Each row is one of 8 sheets that contain rhenium. The columns give mean nearest-neighbour distance and density of states near the Fermi level. Every value was calculated with LDA, using SIESTA 5.4.2.

| crystal | form | mean nearest-neighbour distance (Å) | DOS within 0.2 eV of the Fermi level (states/eV per atom) |
|---|---|---|---|
| Re2TeSeS2 | single layer | 2.4489 | 0.254 |
| ReWTe4 | single layer | 2.6953 | 0.332 |
| ReMoTe4 | single layer | 2.6905 | 0.352 |
| ReMoSe4 | single layer | 2.5118 | 0.390 |
| ReMoS4 | 2 layers | 2.3739 | 0.436 |
| ReMo2SeS5 | 2 layers | 2.3975 | 0.517 |
| ReTeSe | single layer | 2.5968 | 0.643 |
| ReTe2 | single layer | 2.6877 | 0.803 |

The largest mean nearest-neighbour distance belongs to ReWTe4, at 2.6953 Å. The smallest belongs to ReMoS4, at 2.3739 Å. In this set, the mean nearest-neighbour distance does not follow the density of states near the Fermi level in any clear way.